We report the calculated work function and maximum atomic spin moment of 8 single layers that contain sulfur. All values come from r2SCAN runs in VASP 6.6.1. The crystal structures were relaxed beforehand with PBEsol.

| crystal | work function (eV) | max. spin moment of an atom (μB) |
|---|---|---|
| Mo3Se2S4 | 5.448 | 1.12 |
| Hf2V2Se5S3 | 5.641 | 1.30 |
| V3SnS8 | 5.949 | 1.23 |
| ZrHfV2Se5S3 | 5.645 | 1.30 |
| CrSbS4 | 6.529 | 2.86 |
| CrBiS4 | 6.551 | 2.70 |
| Zr2V2Se5S3 | 5.653 | 1.28 |
| CrAsS4 | 5.858 | 2.52 |

Crystals with a larger maximum atomic spin moment tend to have a larger work function as well. Hf2V2Se5S3 departs from this trend: its maximum atomic spin moment of 1.30 μB exceeds the 1.23 μB of V3SnS8, yet its work function of 5.641 eV is smaller than the 5.949 eV of V3SnS8. The largest maximum atomic spin moment belongs to CrSbS4 (2.86 μB), the smallest to Mo3Se2S4 (1.12 μB).